### Debye temperature, minimum optical phonon frequency and maximum zone-centre phonon frequency without LO shift for a set of crystals that contain lithium

Given below are Debye temperature, minimum optical phonon frequency and maximum zone-centre phonon frequency without LO shift of 13 crystals that contain lithium, as calculated with LDA using GPAW. The mean atomic mass is given by the chemical formula alone and was not calculated.

```
crystal      structure  mean atomic mass (u)  elastic Debye temperature (K)  min. optical phonon at Γ (cm⁻¹)  max. phonon at Γ, no LO shift (cm⁻¹)
BaLiBi        P6_3/mmc                 117.8                            208                            55.04                                328.30
LiYTe2            R-3m                  87.8                            230                            96.64                                230.02
CaLiBi    half-Heusler                  85.3                            187                           176.15                                245.90
LiHgP     half-Heusler                  79.5                            284                           169.17                                273.72
BaLiAs        P6_3/mmc                  73.1                            285                            64.05                                351.21
LiMgRhSn         F-43m                  63.2                            359                           152.28                                376.55
LiAlSn    half-Heusler                  50.9                            353                           265.09                                287.36
LiAlSe2           R-3m                  48.0                            387                           111.22                                413.53
CaLiAs           P-6m2                  40.6                            372                           107.21                                469.65
LiZrSiP         P4/nmm                  39.3                            609                           128.12                                520.40
NaLiSe          P4/nmm                  36.3                            328                           101.98                                418.77
Li6MgCl8         Fm-3m                  23.3                            412                           122.55                                419.55
Li3Ga            Fm-3m                  22.6                            372                           214.08                                399.05
```

LiZrSiP has the highest Debye temperature in the table, at 609 K. CaLiBi has the lowest, at 187 K. A higher Debye temperature mostly goes with a higher maximum zone-centre phonon frequency without LO shift here. The trend is not followed by LiHgP and BaLiBi. The Debye temperature of LiHgP is higher (284 K, against 208 K for BaLiBi), while the maximum zone-centre phonon frequency without LO shift of LiHgP, at 273.72 cm⁻¹, is lower than the 328.30 cm⁻¹ of BaLiBi.